Maximum atomic spin moment and band gap on the k-point mesh for a set of crystals that contain oxygen

Calculated with r2SCAN in VASP, the maximum atomic spin moment and band gap on the k-point mesh of 9 crystals that contain oxygen are collected in the table below. Prior to the calculations, each structure was relaxed with PBE+U. Zero stands for any gap under 0.1 eV.

<table>
<tr><th>crystal</th><th>max. spin moment of an atom (μB)</th><th>gap on the k-point mesh (eV)</th></tr>
<tr><td>Mg2CoBiO6 (Cmcm)</td><td>2.35</td><td>0.20</td></tr>
<tr><td>Nb2CdNi2O9 (Cmc2_1)</td><td>1.22</td><td>0.00</td></tr>
<tr><td>La3ZrFe5O14 (P321)</td><td>4.01</td><td>1.97</td></tr>
<tr><td>Sr5Cr4NiO14 (C2/m)</td><td>2.72</td><td>0.00</td></tr>
<tr><td>MnW2O6 (P1)</td><td>4.55</td><td>0.16</td></tr>
<tr><td>Ba2SrCr3O9 (P1)</td><td>2.08</td><td>0.20</td></tr>
<tr><td>MgFe6O8 (Fm-3m)</td><td>3.45</td><td>0.00</td></tr>
<tr><td>MnAg2OF4 (Cmcm)</td><td>4.34</td><td>0.00</td></tr>
<tr><td>MnCu2SnO4 (Pmn2_1)</td><td>4.43</td><td>0.00</td></tr>
</table>

Of all entries, MnW2O6 has the largest maximum atomic spin moment at 4.55 μB, while Nb2CdNi2O9 has the smallest at 1.22 μB. In this set, knowing the maximum atomic spin moment of a crystal says little about its band gap on the k-point mesh. As a caveat, a calculation of this type cannot confirm that all of these crystals can be made. Some are known only on paper.